## Results for crystals of space group Pm-3m: density of states near the Fermi level, elastic constant C12 and Young's modulus

The values in this table come from PBEsol calculations in the unnamed plane-wave code and cover the density of states near the Fermi level, elastic constant C12 and Young's modulus of 11 crystals of space group Pm-3m.

| crystal | DOS within 0.2 eV of the Fermi level (states/eV per atom) | C12 (GPa) | Young's modulus (GPa) |
|---|---|---|---|
| Co4N | 1.3 | 149.0 | 295.8 |
| HfV3N4 | 0.8 | 134.1 | 452.8 |
| ZrV3C4 | 0.5 | 128.8 | 477.4 |
| Ta3WC4 | 0.3 | 116.7 | 587.7 |
| Sc3NbN4 | 0.2 | 109.2 | 443.2 |
| Sc3ZrN4 | 0.1 | 104.6 | 424.5 |
| MgSc3O | 0.6 | 55.0 | 160.4 |
| Y3ZnN | 0.8 | 41.0 | 151.7 |
| La3AlN | 0.5 | 34.3 | 111.8 |
| YB6 | 0.1 | 30.7 | 209.7 |
| Ca3GeP | 0.9 | 11.7 | 57.6 |

The highest Young's modulus belongs to Ta3WC4 (587.7 GPa), the lowest to Ca3GeP (57.6 GPa). Crystals with a higher elastic constant C12 mostly have a higher Young's modulus as well. Co4N departs from this tendency: its elastic constant C12 is higher than that of Ta3WC4 (149.0 GPa against 116.7 GPa), yet its Young's modulus is lower (295.8 GPa against 587.7 GPa).